Sheets that contain selenium: band gap, ionisation energy and layer spacing

The table below gives band gap, ionisation energy and layer spacing for 9 sheets that contain selenium, all calculated with PBE+D4 using CP2K 2026.2.

```
crystal	form	band gap (eV)	ionisation energy (eV)	layer spacing (Å)
BiSbTe2Se	2 layers	0.460	4.97	9.928
Bi2Te2Se	2 layers	0.546	5.00	10.017
Bi4Te2Se3S	2 layers	0.416	5.06	9.764
Ga2TeSe	2 layers	1.046	5.31	8.392
Bi2TeSe2	2 layers	0.536	5.33	9.808
Sb2Te2Se	2 layers	0.458	5.50	10.129
GaSe	2 layers	1.472	5.54	7.938
InSe	3 layers	0.761	5.56	8.308
Bi2Se3	parallel, Se over a deeper Se	0.535	5.62	9.479
```

Band gap ranges from 0.416 eV for Bi4Te2Se3S up to 1.472 eV for GaSe. As a rule, the larger the band gap, the smaller the layer spacing, although the trend is not strict.

One case against the trend: for Bi2Te2Se the band gap is 0.546 eV and the layer spacing is 10.017 Å, for Bi4Te2Se3S the band gap is 0.416 eV and the layer spacing is 9.764 Å. The larger band gap here comes with the larger layer spacing. The 5 crystals that contain bismuth have a mean band gap of 0.499 eV. The others average 0.934 eV.